We calculate the band gaps of 9 crystals of two elements with TASK, using VASP, and collect the results in the table below. We relax the crystal structures with r2SCAN+rVV10 before these calculations. The formula gives the mean atomic mass, so no calculation enters it.

| crystal | structure | band gap (eV) | mean atomic mass (u) |
|---|---|---|---|
| MoTe2 | P6_3/mmc | 1.089 | 117.0 |
| ZnS | rock salt | 0.789 | 48.7 |
| Sc2Se3 | Pnma | 0.807 | 65.4 |
| GeH4 | P2_12_12_1 | 8.179 | 15.3 |
| As2Se3 | Pnma | 1.242 | 77.4 |
| BN | Fmm2 | 4.966 | 12.4 |
| ReTe2 | P6_3/mmc | 0.000 | 147.1 |
| MgC2 | rutile | 3.157 | 16.1 |
| BeC2 | rutile | 2.042 | 11.0 |

Of all crystals in the table, GeH4 has the largest band gap (8.179 eV) and ReTe2 the smallest (0.000 eV). Crystals with a higher mean atomic mass mostly have a smaller band gap. The tendency does not hold for MoTe2 and ZnS. With 117.0 u against 48.7 u, MoTe2 has the higher mean atomic mass, yet its band gap (1.089 eV) is larger than that of ZnS (0.789 eV).